The following table holds substitution energy, distance to the site's neighbours and change in volume per atom of 11 sulfur-doped crystals that contain nitrogen, as computed with PET-OMat-S in UPET.

| crystal | crystal structure | defect | substitution energy (eV) | mean distance to neighbours (Å) | change in volume (%) |
|---|---|---|---|---|---|
| BC2N | Pmm2 | S-doped, cell of 32 atoms | 9.4 | 1.8493 | 5.11 |
| ScAlN2 | R-3m | S-doped, cell of 28 atoms | 2.3 | 2.3882 | 4.66 |
| Ge3N4 | P6_3/m | S-doped, cell of 28 atoms | 1.7 | 2.2646 | 4.36 |
| HfTi7N4 | Amm2 | S-doped, cell of 24 atoms | 1.9 | 2.2806 | 4.05 |
| YSc5N6 | P2/m | S-doped, cell of 24 atoms | 0.7 | 2.4548 | 4.02 |
| Hf2Mo2CN | Cmmm | S-doped, cell of 24 atoms | 2.3 | 2.3667 | 4.00 |
| Si2GeN4 | P2_1/m | S-doped, cell of 28 atoms | 3.6 | 2.1431 | 3.60 |
| Hf4C3N | Cmmm | S-doped, cell of 32 atoms | 1.9 | 2.4705 | 2.79 |
| TaNb3N4 | P-6m2 | S-doped, cell of 32 atoms | 2.5 | 2.3658 | 2.64 |
| B3PN2 | P3m1 | S-doped, cell of 24 atoms | 0.5 | 1.8739 | −0.20 |
| B2AsN | P-4m2 | S-doped, cell of 32 atoms | −0.6 | 1.9463 | −1.19 |

The distance to the site's neighbours spans from 1.8493 Å for S-doped BC2N to 2.4705 Å for S-doped Hf4C3N. For this set, knowing the distance to the site's neighbours tells us little about the change in volume per atom. For the 3 entries that contain boron, the mean distance to the site's neighbours comes to 1.8898 Å. The other entries give 2.3418 Å. Each defect is neutral, and its energy counts atoms exchanged with the pure elements.